## Calculated change in volume per atom and distance to the site's neighbours of point defects in crystals that contain strontium

We ran LDA calculations in SIESTA on 7 point defects in crystals that contain strontium and collected their change in volume per atom and distance to the site's neighbours in the table below.

| crystal | crystal structure | defect | change in volume (%) | mean distance to neighbours (Å) |
|---|---|---|---|---|
| SrAgAs | P6_3/mmc | 12.5% Cd | 0.69 | 2.619 |
| SrF2 | fluorite | O-doped, cell of 24 atoms | 0.52 | 2.477 |
| SrH2 | fluorite | Y-doped, cell of 48 atoms | −2.70 | 2.264 |
| SrBi2O4 | C2/m | Cd-doped, cell of 28 atoms | −1.96 | 2.220 |
| BaSrZr2O6 | Imm2 | 8.33% F | 0.86 | 2.181 |
| Sr2ZrRuO6 | I4/m | 8.33% F | 0.95 | 2.137 |
| Sr2HfSnO6 | I4/m | Pb-doped, cell of 40 atoms | 1.26 | 2.131 |

- Where the distance to the site's neighbours is larger, the change in volume per atom is usually smaller.
- For SrAgAs with 12.5% Cd and Y-doped SrH2 the rule breaks down. The distance to the site's neighbours is 2.619 Å for SrAgAs with 12.5% Cd and 2.264 Å for Y-doped SrH2, while the change in volume per atom is 0.69 % for SrAgAs with 12.5% Cd and −2.70 % for Y-doped SrH2, so the change in volume per atom of SrAgAs with 12.5% Cd is larger.
- Of all the entries, Pb-doped Sr2HfSnO6 has the largest change in volume per atom, at 1.26 %, and Y-doped SrH2 has the smallest, at −2.70 %.